Calculations with PET-MAD-S 1.6 in UPET 0.3.1 provide the mean nearest-neighbour distance and surface energy of 8 films with (001) faces that contain boron, which are given in the table below.

| crystal | crystal structure | film | mean nearest-neighbour distance (Å) | surface energy (J/m²) |
|---|---|---|---|---|
| ScB12(001) | Fm-3m | 7.4 Å | 1.725 | 3.83 |
| ZrB12(001) | Fm-3m | 7.4 Å | 1.732 | 3.74 |
| LaB12(001) | Fm-3m | 3.8 Å | 1.732 | 2.98 |
| Co2MoB4(001) | Immm | 18.5 Å | 1.921 | 2.43 |
| WB(001) | Cmcm | 9.3 Å | 2.050 | 3.53 |
| TaB(001) | Cmcm | 9.4 Å | 2.082 | 3.68 |
| Pd3B(001) | Pnma | 12.1 Å | 2.105 | 1.48 |
| ThRu2B2(001) | Fddd | 5.0 Å | 2.136 | 2.14 |

In general, a larger mean nearest-neighbour distance goes together with a lower surface energy. Compare TaB(001) with LaB12(001). The mean nearest-neighbour distance is larger for TaB(001) (2.082 Å, against 1.732 Å), while the surface energy of TaB(001) is higher (3.68 J/m², against 2.98 J/m²). The highest surface energy is found for ScB12(001) and the lowest for Pd3B(001).